Poisson's ratio, transverse speed of sound, volume per atom and elastic constant C11 calculated for crystals of two elements

For 7 crystals of two elements, the Poisson's ratio, transverse speed of sound, volume per atom and elastic constant C11 are given in the following table. The values were obtained from calculations with PBEsol in VASP.

```
crystal	structure	Poisson's ratio	transverse speed of sound (km/s)	volume per atom (Å³)	C11 (GPa)
LiIr	WC type	0.3143	2.3	13.14	418.7
TiGa	P4/mmm	0.2550	3.4	15.08	210.9
Mg3Hg	Cu3Au type	0.3211	1.9	20.65	62.8
Al2Fe	I4/mmm	0.2025	4.9	12.47	279.3
B6Bi	R-3m	0.1849	4.5	10.63	346.4
MnZn3	Cu3Au type	0.2567	2.7	13.04	154.9
Ti3Hg	Cu3Au type	0.3150	2.5	16.95	180.7
```

As a rule, crystals with a larger volume per atom are seen to have a higher Poisson's ratio as well, although there are exceptions. Not all crystals follow the trend, as TiGa and LiIr show. The volume per atom is larger for TiGa (15.08 Å³ versus 13.14 Å³), but the Poisson's ratio of TiGa, 0.2550, is lower than that of LiIr, 0.3143. Of all crystals in the table, Mg3Hg has the largest volume per atom, 20.65 Å³, while B6Bi has the smallest volume per atom, 10.63 Å³.